## Results for films with (111) faces: surface energy and work function

The table lists the surface energy and work function of 13 films with (111) faces, all calculated with PBEsol in the unnamed plane-wave code.

| crystal | crystal structure | film | surface energy (J/m²) | work function (eV) |
|---|---|---|---|---|
| W(111) | bcc | 10.0 Å | 3.85 | 4.305 |
| Mo(111) | bcc | 9.9 Å | 3.36 | 4.105 |
| Co(111) | Fd-3m | 13.2 Å | 2.80 | 5.145 |
| Ru(111) | fcc | 6.5 Å | 2.67 | 5.199 |
| Ti3Ag(111) | Cu3Au type | 9.3 Å | 1.90 | 4.255 |
| CoSi2(111) | fluorite | 9.2 Å | 1.77 | 5.214 |
| NbCd3(111) | Cu3Au type | 9.8 Å | 1.50 | 4.168 |
| CeAl3(111) | Cu3Au type | 5.0 Å | 1.34 | 3.338 |
| NiSi2(111) | fluorite | 15.6 Å | 1.22 | 4.614 |
| Th3Na(111) | Cu3Au type | 5.7 Å | 0.91 | 3.521 |
| TiGa3(111) | Cu3Au type | 6.8 Å | 0.80 | 4.515 |
| PdTe2(111) | Pa-3 | 11.4 Å | 0.61 | 5.015 |
| Sn(111) | fcc | 13.9 Å | 0.38 | 3.904 |

We find no clear link between the surface energy and the work function for this set of crystals. The surface energy is highest for W(111) at 3.85 J/m² and lowest for Sn(111) at 0.38 J/m².